# Table of formation energy and volume per atom for crystals of two elements

The table below lists the formation energy and volume per atom of 10 crystals of two elements, all calculated with SG4 in VASP.

```
crystal,structure,formation energy (eV/atom),volume per atom (Å³)
ZnTe,rock salt,-0.16,22.412
InS,rock salt,-0.40,21.607
AlAs,Cmcm,-0.22,17.912
AlGa,Cmcm,0.12,17.872
Al5Pd,I4/mcm,-0.31,16.652
Al5Rh,I4/mcm,-0.42,16.276
Al5Cu,I4/mcm,-0.02,16.095
Al7Ru,Cmmm,-0.17,15.030
CuPt7,Fm-3m,-0.08,14.557
V5Ir,Cmmm,-0.32,13.051
```

Knowing the formation energy of a crystal here tells you little about its volume per atom. Of the crystals in the table, ZnTe has the largest volume per atom (22.412 Å³) and V5Ir the smallest volume per atom (13.051 Å³).